### Table of outward shift of the neighbours and maximum shift of a host atom for point defects in crystals that contain aluminium

This table gives the outward shift of the neighbours and maximum shift of a host atom of 7 point defects in crystals that contain aluminium. The values come from PBEsol calculations run in Quantum ESPRESSO 7.5.

```
crystal    crystal structure                                                                        defect  mean outward shift of neighbours (Å)  max. shift of a host atom (Å)
AlGa2InO6                 R3                                                  Al vacancy, cell of 39 atoms                                 0.191                          0.235
AlGaIn4N6               P3m1                                    In vacancy (site 3 of 4), cell of 35 atoms                                 0.099                          0.168
TiAlIrRu                Cmm2  Ir-on-Ti antisite, +3.6% biaxial strain in the (110) plane, cell of 32 atoms                                -0.002                          0.147
AlPd               CsCl type                                           Pd-on-Al antisite, cell of 32 atoms                                 0.141                          0.141
InAlSb2                 P3m1                                           In-on-Al antisite, cell of 36 atoms                                 0.118                          0.125
Al3Ni2Cu                P4mm             Cu-on-Al antisite (next to 8 Al, 1 Cu and 5 Ni), cell of 24 atoms                                -0.023                          0.111
AlGa2N3                 Imm2                           N vacancy (next to 2 Al and 2 Ga), cell of 29 atoms                                -0.045                          0.100
```

The largest value of the maximum shift of a host atom is 0.235 Å, for the Al vacancy in AlGa2InO6. The smallest is 0.100 Å, for the N vacancy in AlGa2N3. Crystals with a larger maximum shift of a host atom mostly have a larger outward shift of the neighbours as well. This is a tendency, and exceptions occur. The In vacancy in AlGaIn4N6 and the Pd-on-Al antisite in AlPd go against this tendency. The In vacancy in AlGaIn4N6 has the larger maximum shift of a host atom of the two (0.168 Å against 0.141 Å). Yet its outward shift of the neighbours is smaller (0.099 Å against 0.141 Å). Among the crystals, 3 contain indium. Their mean maximum shift of a host atom is 0.176 Å, against 0.125 Å for the rest.